### Results for crystals of three elements: mean nearest-neighbour distance and shear modulus

We report the mean nearest-neighbour distance and shear modulus of 14 crystals of three elements. All values were computed with PET-OMat-S in UPET 0.3.1.

```
crystal   structure  mean nearest-neighbour distance (Å)  shear modulus (GPa)
CdPbSe2      P6_3mc                                 2.75                 6.73
Sn4TeS3       Pm-3m                                 3.01                22.28
Ti3NbCu2     P4/mmm                                 2.71                22.91
SrLiAs        P-6m2                                 2.81                24.70
MgSnS2       P4/mmm                                 2.80                32.95
NiCuSi2      Pmn2_1                                 2.33                38.81
Al3NiCu2      P-3m1                                 2.52                44.64
Zr2VC      P6_3/mmc                                 2.46                45.09
LaMn4Ga8     I4/mmm                                 2.67                48.92
Co2CS        Pmn2_1                                 1.96                49.32
Ti3NbO8        Immm                                 1.99                97.58
Sc5Al3N8       C2/m                                 2.15               139.93
ScTiN2        P-3m1                                 2.18               163.76
HfTa3C4        C2/m                                 2.25               186.82
```

At 3.01 Å, Sn4TeS3 shows the largest mean nearest-neighbour distance of the set. Co2CS shows the smallest, with 1.96 Å. A larger mean nearest-neighbour distance usually goes with a lower shear modulus in this set. HfTa3C4 and Co2CS run against this trend. HfTa3C4 has the larger mean nearest-neighbour distance (2.25 Å against 1.96 Å). Yet its shear modulus is higher (186.82 GPa against 49.32 GPa).